Table of density, volume per atom and formation energy for crystals of two elements

For 12 crystals of two elements, we calculated the density, volume per atom and formation energy with MACE-MPA-0 in MACE 0.3.16, and the results are gathered in the table below. The mean atomic mass follows from the formula and does not depend on the calculations.

```
crystal,density (g/cm³),volume per atom (Å³),formation energy (eV/atom),mean atomic mass (u)
CuCl (zinc blende),4.10,20.03,-0.48,49.50
PdS2 (Pa-3),5.44,17.36,-0.20,56.85
TaAs2 (I4/mmm),10.78,16.98,-0.24,110.26
Ge3C (R3m),5.64,16.92,0.46,57.48
AgW2 (CdI2 type),15.97,16.49,0.55,158.52
TaCu (WC type),13.33,15.23,0.28,122.25
MnAl (CsCl type),5.19,13.10,-0.28,40.96
Ti2N (I4_1/amd),4.72,12.87,-1.33,36.58
VCu3 (P4/mmm),8.14,12.31,0.07,60.40
Fe7Co (Im-3m),7.89,11.83,-0.01,56.23
Co2Cu (CdI2 type),8.89,11.30,0.07,60.47
Si3N4 (P31c),3.13,10.64,-1.16,20.04
```

Crystals with a higher mean atomic mass mostly have a higher density as well, although this is a tendency rather than a strict rule. Not every pair follows this. Although CuCl has a higher mean atomic mass than MnAl (49.50 u against 40.96 u), its density is lower (4.10 g/cm³ against 5.19 g/cm³). The lower density of CuCl comes entirely from the space its atoms occupy. Its volume per atom is 20.03 Å³, whereas for MnAl it is 13.10 Å³, and this difference is large enough to offset the heavier atoms of CuCl. AgW2 has the highest density of the table, 15.97 g/cm³. At the other end is Si3N4, with 3.13 g/cm³.